Band gaps for a set of crystals of four elements

Table 1 lists the band gaps of 8 crystals of four elements, calculated at the PBE0 level with VASP 6.6.1. For the geometries, we relied on an earlier relaxation with r2SCAN+D3(BJ). The mean atomic mass is not a calculated quantity but follows directly from the chemical formula.

\begin{tabular}{lrrr}
\hline
crystal & structure & band gap (eV) & mean atomic mass (u) \\
\hline
SnH9C3Cl & P2\_1/m & 6.8 & 14.2 \\
SnH9C3I & P2\_1/m & 5.7 & 20.8 \\
H3C8N2O2 & P2\_1 & 2.7 & 10.6 \\
WMoSe2S2 & P-6m2 & 1.6 & 83.6 \\
Na2La2NCl5 & I4/mmm & 1.2 & 51.5 \\
Na2La2AsCl5 & I4/mmm & 1.2 & 57.6 \\
Na2La2SbCl5 & I4/mmm & 1.1 & 62.3 \\
Na2La2BiCl5 & I4/mmm & 1.1 & 71.0 \\
\hline
\end{tabular}

Averaged over the 3 crystals that contain carbon, the band gap is 5.1 eV. The remaining ones average 1.2 eV. There is a clear tendency for the mean atomic mass to be lower in crystals whose band gap is larger. For WMoSe2S2 and Na2La2SbCl5, the trend does not hold: the band gap is 1.6 eV for WMoSe2S2 and 1.1 eV for Na2La2SbCl5, whereas the mean atomic mass is 83.6 u and 62.3 u, respectively, so the mean atomic mass of WMoSe2S2 is higher.